**Calculated mean nearest-neighbour distance, Fermi velocity and density of states near the Fermi level for crystals of space group P3m1**

The values below were calculated, not measured. They cover mean nearest-neighbour distance, Fermi velocity and density of states near the Fermi level for 10 crystals of space group P3m1 and were obtained with PBE in VASP. The mean atomic mass came from the formula, not from the calculations.

\begin{tabular}{lrrrr}
\hline
crystal & mean nearest-neighbour distance (Å) & mean Fermi velocity (×10⁵ m/s) & DOS within 0.2 eV of the Fermi level (states/eV per atom) & mean atomic mass (u) \\
\hline
AlFeSbN & 2.0586 & 5.024 & 0.565 & 55 \\
TaCrN2 & 1.9303 & 3.655 & 0.471 & 65 \\
NiCuMo & 2.5740 & 3.728 & 1.133 & 73 \\
Si3Pb & 2.4533 & 3.778 & 0.177 & 73 \\
InCoCu & 2.5864 & 2.731 & 0.993 & 79 \\
Co2NiIr & 2.4955 & 2.578 & 1.282 & 92 \\
TaGeSnC & 2.2314 & 4.257 & 0.531 & 96 \\
TaGe2Sn & 2.5732 & 3.112 & 0.654 & 111 \\
ZrWGe & 2.6507 & 3.590 & 0.536 & 116 \\
FePdPt & 2.6410 & 4.531 & 0.791 & 119 \\
\hline
\end{tabular}

- In mean nearest-neighbour distance, the table spanned 1.9303 Å (TaCrN2) to 2.6507 Å (ZrWGe).
- On the whole, a higher mean atomic mass went with a larger mean nearest-neighbour distance in this table.
- TaGeSnC and NiCuMo did not fit the tendency. TaGeSnC had the higher mean atomic mass, 96 u against 73 u, and still the smaller mean nearest-neighbour distance, 2.2314 Å against 2.5740 Å.
- A further case was recorded for TaGe2Sn and InCoCu. Of the two, TaGe2Sn had the higher mean atomic mass, at 111 u against 79 u. Its mean nearest-neighbour distance, however, was smaller: 2.5732 Å for TaGe2Sn against 2.5864 Å for InCoCu.